The formation energy and mean nearest-neighbour distance in this table come from rSCAN calculations in VASP 6.6.1 and cover 13 crystals that contain gallium.

```
crystal	formation energy (eV/atom)	mean nearest-neighbour distance (Å)
AlGaIn2N4 (Pm)	-0.555	1.9624
Li2Ga (P-62m)	-0.244	2.6897
GaAs (zinc blende)	-0.460	2.4524
Sc3GaN4 (Pmmm)	-1.675	2.1969
AlGaBiSb (Pmm2)	-0.117	2.7016
ScGaN2 (P4/mmm)	-1.123	2.1887
AlGaBiN (Pmm2)	-0.134	2.1618
GaIn3P4 (P-43m)	-0.390	2.4524
LiGaF4 (P-43m)	-2.908	1.7924
AlGaSbAs (R3m)	-0.334	2.5191
Al3GaSb2As2 (R3m)	-0.372	2.5177
Ga3SbAs2 (P3m1)	-0.350	2.4855
AlGaBiP (Pmm2)	-0.194	2.4987
```

- The highest formation energy in the table belongs to AlGaBiSb (-0.117 eV/atom), the lowest to LiGaF4 (-2.908 eV/atom).
- Crystals with a larger mean nearest-neighbour distance mostly have a higher formation energy as well, though not in every case.
- One exception is Al3GaSb2As2: its mean nearest-neighbour distance is larger than that of AlGaBiN (2.5177 Å against 2.1618 Å), yet its formation energy is lower (-0.372 eV/atom against -0.134 eV/atom).
- Of the entries, 6 contain aluminium. Their mean formation energy is -0.284 eV/atom, while the other crystals come to -1.021 eV/atom.